**Computed net spin moment per atom and mean nearest-neighbour distance for crystals of four elements**

Below are PBEsol values of net spin moment per atom and mean nearest-neighbour distance for 13 crystals of four elements, all calculated with GPAW.

```
crystal     structure  net moment per atom (μB)  mean nearest-neighbour distance (Å)
HfMnSi2Pb2       C2/m                       0.6                                2.702
MnCoNi3Pd3      P-4m2                       1.1                                2.538
MnCo4Ni2Pt     I4/mmm                       1.4                                2.501
MnFeCo2Ni4      P-4m2                       1.3                                2.458
MnFeW2Si4        Pmm2                       0.2                                2.395
NaLiMn4S8       F-43m                       0.7                                2.341
Co3PtSnS2        R-3m                       0.4                                2.273
TaFePb2O6       Fm-3m                       0.5                                2.154
ZrCrCN         P4/mmm                       0.6                                2.150
Hf2TiNbO8        Pmmm                       0.0                                2.024
Mg2VFeO6       P4/mmm                       0.2                                1.965
NbVIr2O8         Pmmm                       0.1                                1.962
VAl2BiO6           R3                       0.2                                1.941
```

- Values of net spin moment per atom range from 0.0 μB for Hf2TiNbO8 to 1.4 μB for MnCo4Ni2Pt.
- Across the table, a larger mean nearest-neighbour distance and a larger net spin moment per atom generally occur together.
- MnFeW2Si4 runs against this trend: its mean nearest-neighbour distance is larger than that of ZrCrCN (2.395 Å against 2.150 Å), yet its net spin moment per atom is smaller (0.2 μB against 0.6 μB).
- HfMnSi2Pb2 and MnFeCo2Ni4 likewise deviate from the trend. With 2.702 Å, the mean nearest-neighbour distance of HfMnSi2Pb2 is larger than the 2.458 Å of MnFeCo2Ni4, but the net spin moment per atom of HfMnSi2Pb2 is smaller: 0.6 μB against 1.3 μB.
- Grouping the crystals by whether they contain nickel gives a mean net spin moment per atom of 1.3 μB for the 3 that do and 0.3 μB for the others.